### The density, formation energy and volume per atom of crystals of space group R-3m that contain silver

Calculations with PBE in Quantum ESPRESSO 7.5 provide the density, formation energy and volume per atom of 11 crystals of space group R-3m that contain silver, which are set out in the table below. PBE usually gives volumes slightly larger than measured, and so densities that are slightly too low.

\begin{tabular}{lrrr}
\hline
crystal & density (g/cm³) & formation energy (eV/atom) & volume per atom (Å³) \\
\hline
BeAg4O6 & 5.456 & -0.3805 & 14.84 \\
Cu7AgO4 & 6.165 & -0.3492 & 13.84 \\
Zn2Ag3 & 8.998 & -0.0090 & 16.77 \\
CuAg3Br2Cl2 & 5.820 & -0.3489 & 22.03 \\
Li7AgO4 & 2.377 & -1.4175 & 12.83 \\
AlAg & 6.601 & -0.0469 & 16.96 \\
AgIr & 15.727 & 0.3734 & 15.84 \\
Na7AgO4 & 2.195 & -0.8994 & 20.98 \\
Mn2GaAg4Si & 8.070 & 0.1793 & 16.44 \\
NaAgCl2 & 3.696 & -1.1423 & 22.66 \\
InAg & 8.584 & 0.0184 & 21.54 \\
\hline
\end{tabular}

The highest formation energy in the table is found for AgIr, namely 0.3734 eV/atom, and the lowest for Li7AgO4, namely -1.4175 eV/atom. In most cases, a crystal whose density is higher than that of another also has the higher formation energy of the two, though some pairs depart from this pattern.

The comparison between Zn2Ag3 and Mn2GaAg4Si does not fit this picture. The density of Zn2Ag3 is 8.998 g/cm³, higher than the 8.070 g/cm³ of Mn2GaAg4Si, but the formation energy of Zn2Ag3 is lower, at -0.0090 eV/atom compared with 0.1793 eV/atom. Taken as a group, the 4 crystals that contain oxygen show a mean formation energy of -0.7616 eV/atom, compared with -0.1394 eV/atom for the others.